Calculated values of minimum optical phonon frequency, maximum zone-centre phonon frequency without LO shift, density and volume per atom for crystals of space group P4/mmm

The following table contains calculated minimum optical phonon frequency, maximum zone-centre phonon frequency without LO shift, density and volume per atom for 6 crystals of space group P4/mmm. The calculations were done with r2SCAN in the unnamed code.

| crystal | min. optical phonon at Γ (cm⁻¹) | max. phonon at Γ, no LO shift (cm⁻¹) | density (g/cm³) | volume per atom (Å³) |
|---|---|---|---|---|
| TiMoN2 | -238.9 | 514 | 7.3 | 9.8 |
| V2AlFe3 | 155.3 | 400 | 7.1 | 11.6 |
| AlCu2W | 130.9 | 312 | 10.7 | 13.1 |
| TlPd5Se | 80.6 | 197 | 11.5 | 16.9 |
| InPd2Sn | 29.9 | 171 | 10.0 | 18.6 |
| In2Co | 80.7 | 230 | 8.3 | 19.2 |

Looking at the maximum zone-centre phonon frequencies without LO shift and volumes per atom together, a higher maximum zone-centre phonon frequency without LO shift is mostly accompanied by a smaller volume per atom. For In2Co and TlPd5Se, the trend is reversed: In2Co has the higher maximum zone-centre phonon frequency without LO shift of the two (230 cm⁻¹ and 197 cm⁻¹), but the volume per atom of In2Co (19.2 Å³) is larger than that of TlPd5Se (16.9 Å³). Of the crystals in the table, In2Co has the largest volume per atom (19.2 Å³) and TiMoN2 the smallest (9.8 Å³). Following common practice, I report imaginary phonon frequencies as negative numbers in the table. Any such value indicates that the structure is not stable in this form.